The following table holds calculated values of the maximum atomic spin moments for 17 crystals that contain oxygen. The calculations were done with PBEsol in VASP 6.6.1. The column with the mean atomic mass is given by the formula alone and is not a calculated result.

```
crystal              mean atomic mass (u)  max. spin moment of an atom (μB)
LiMn2O4 (Imma)                       25.8                             3.302
CaVO3 (Cmcm)                         27.8                             0.989
Fe3PO7 (R3m)                         28.2                             4.045
TiVO3 (R3c)                          29.4                             1.648
V2O3 (Ia-3)                          30.0                             1.939
Ti3InO6 (R3)                         35.4                             0.802
Mn2FeAgO6 (R3)                       37.0                             3.653
GdAl2GaO6 (Cm)                       37.7                             6.771
Nb3MoO8 (Cmmm)                       41.9                             0.763
KLaCrO3 (Imm2)                       46.3                             3.024
Zn2CdCuO4 (P3m1)                     46.3                             0.151
MnCd2O4 (I4/mmm)                     49.1                             2.506
Nd2NiO4 (Fmmm)                       58.7                             2.881
Ba2TaFeO6 (P4/mmm)                   60.7                             3.323
TaRuSn2O6 (Pmm2)                     61.5                             0.475
InFeBi2O6 (R3)                       68.5                             3.920
Ba2Mn3As2O2 (I-4m2)                  69.0                             3.879
```

- The maximum atomic spin moment ranges from 0.151 μB for Zn2CdCuO4 to 6.771 μB for GdAl2GaO6.
- No clear relation between the maximum atomic spin moment and the mean atomic mass can be seen in this table.
- The mean maximum atomic spin moment is 3.735 μB among the 4 crystals that contain iron and 2.241 μB among the others.

These results say nothing about whether each crystal can be made, and some of the crystals exist only on paper.